This table records the minimum optical phonon frequency, maximum zone-centre phonon frequency without LO shift and Young's modulus calculated for 14 crystals of four elements. UPET 0.3.1 was used with PET-OMAD-S throughout.

| crystal | structure | min. optical phonon at Γ (cm⁻¹) | max. phonon at Γ, no LO shift (cm⁻¹) | Young's modulus (GPa) |
|---|---|---|---|---|
| CsSnI2Cl | Pmmm | -44.04 | 116 | 16.64 |
| Si3Ge2Sn3C4 | Cm | 19.80 | 758 | 100.74 |
| Cu4TeSeS2 | R3m | 34.15 | 338 | 34.37 |
| Cs2CuAsBr6 | P4/mmm | 38.04 | 153 | 39.66 |
| GaInAg2Te4 | Fmm2 | 40.38 | 204 | 46.90 |
| GaSb3As3P | Pmm2 | 48.78 | 295 | 67.63 |
| HfTa4WC6 | P3m1 | 62.05 | 707 | 407.48 |
| TaSi3Ge2C2 | Cm | 69.53 | 941 | 199.01 |
| HfTi5CN5 | P3m1 | 97.03 | 677 | 407.95 |
| TaAl7CuMo2 | Cm | 108.19 | 382 | 216.31 |
| Nb3V3GaGe | R3 | 112.73 | 233 | 150.91 |
| ZrHf2TiN4 | P2/m | 121.95 | 595 | 364.56 |
| YSc4AlN6 | C2 | 135.13 | 662 | 337.52 |
| TiVCN | P4/mmm | 228.84 | 644 | 411.37 |

The maximum zone-centre phonon frequency without LO shift tended to follow the Young's modulus. Crystals whose Young's modulus was higher generally showed a higher maximum zone-centre phonon frequency without LO shift. One counterexample was ZrHf2TiN4, whose Young's modulus of 364.56 GPa was higher than that of Si3Ge2Sn3C4, at 100.74 GPa. Its maximum zone-centre phonon frequency without LO shift, 595 cm⁻¹, was nevertheless lower than the 758 cm⁻¹ found for Si3Ge2Sn3C4. In the table of phonon frequencies, a negative value was used to record an imaginary frequency, which showed that the structure in this form was not stable.